Results for crystals of two elements: band gap and effective hole mass

I ran HSE06 calculations in VASP 6.6.1 for 7 crystals of two elements, and the table gives the resulting band gap and effective hole mass. Before these runs, the structures had already been relaxed with r2SCAN+rVV10. The mean atomic mass did not need a calculation and simply followed from the chemical formula.

\begin{tabular}{lrrrr}
\hline
crystal & structure & mean atomic mass (u) & band gap (eV) & hole mass (mₑ) \\
\hline
CS2 & Pa-3 & 25 & 4.1 & 1.55 \\
Se2C & Pa-3 & 57 & 3.2 & 1.13 \\
PbS2 & P6\_3mc & 90 & 0.7 & 1.08 \\
ZrS2 & P6\_3mc & 52 & 1.8 & 0.81 \\
Te2C & Pa-3 & 89 & 1.8 & 0.65 \\
TiS2 & P6\_3mc & 37 & 0.7 & 0.25 \\
PbS & Cmcm & 120 & 1.6 & 0.21 \\
\hline
\end{tabular}

Crystals with a larger band gap mostly had a larger effective hole mass as well. This did not hold for Te2C compared with PbS2. With a larger band gap of 1.8 eV against 0.7 eV, Te2C still had a smaller effective hole mass, 0.65 mₑ against 1.08 mₑ.